The table lists the formation energy, volume per atom and density of states near the Fermi level of 12 crystals that contain copper. All values were calculated with SOGGA in VASP.

\begin{tabular}{lrrr}
\hline
crystal & formation energy (eV/atom) & volume per atom (Å³) & DOS within 0.2 eV of the Fermi level (states/eV per atom) \\
\hline
ZnCuO2 (P3m1) & -0.8776 & 11.5 & 0.7 \\
Al4CoNi2Cu (Pmmm) & -0.5427 & 11.8 & 0.5 \\
CaCuBi (P6\_3mc) & -0.4794 & 22.7 & 0.1 \\
CaCuBi (half-Heusler) & -0.4612 & 23.5 & 0.1 \\
CoCu2GeSe4 (I-42m) & -0.1439 & 20.3 & 0.6 \\
NiCu2Sn (Amm2) & -0.1336 & 13.1 & 0.4 \\
ZnCuTe2 (P3m1) & -0.1204 & 25.6 & 0.5 \\
Cu2AuSn (Amm2) & -0.0538 & 15.4 & 0.3 \\
CuPt8 (I4/mmm) & -0.0444 & 14.5 & 1.3 \\
Cu2AgSn (Amm2) & -0.0062 & 15.2 & 0.3 \\
TaCu5 (C2/m) & 0.1036 & 12.4 & 0.4 \\
NbCu6Mo (P4/mmm) & 0.2116 & 12.6 & 0.4 \\
\hline
\end{tabular}

Sorted by density of states near the Fermi level, the crystals show no orderly pattern in their formation energies.